Listed below are the mean nearest-neighbour distance, density and density of states near the Fermi level of 11 crystals of space group I4/mmm that contain selenium. All values were calculated at the PBEsol level, with VASP used throughout.

```
crystal     mean nearest-neighbour distance (Å)  density (g/cm³)  DOS within 0.2 eV of the Fermi level (states/eV per atom)
TlCo2Se2                                   2.51            8.466                                                       0.76
V2Se5                                      2.30            3.523                                                       0.75
Nb2Se5                                     2.43            3.534                                                       0.53
Hg4SnSe5                                   2.83            9.314                                                       0.34
Cd3Se2S                                    2.74            6.766                                                       0.24
GaSe                                       2.49            6.198                                                       0.22
Zn4SnSe5                                   2.61            6.446                                                       0.19
Cd4SnSe5                                   2.81            6.919                                                       0.17
P2SeO2                                     2.18            4.703                                                       0.14
ZnPb2TeSe2                                 2.80            7.994                                                       0.11
Cd5Se4O                                    2.55            7.118                                                       0.10
```

Crystals with a higher density tend to have a larger mean nearest-neighbour distance as well. TlCo2Se2 goes against this: its density is higher than that of Cd3Se2S (8.466 g/cm³ against 6.766 g/cm³), yet its mean nearest-neighbour distance is smaller (2.51 Å against 2.74 Å).

Of all entries, Hg4SnSe5 has the highest density and V2Se5 the lowest, with 9.314 g/cm³ and 3.523 g/cm³ respectively. Along the series Zn4SnSe5 6.446 g/cm³, Cd4SnSe5 6.919 g/cm³, Hg4SnSe5 9.314 g/cm³, obtained by replacing one element with its heavier group homologues, a steady rise in the density is observed.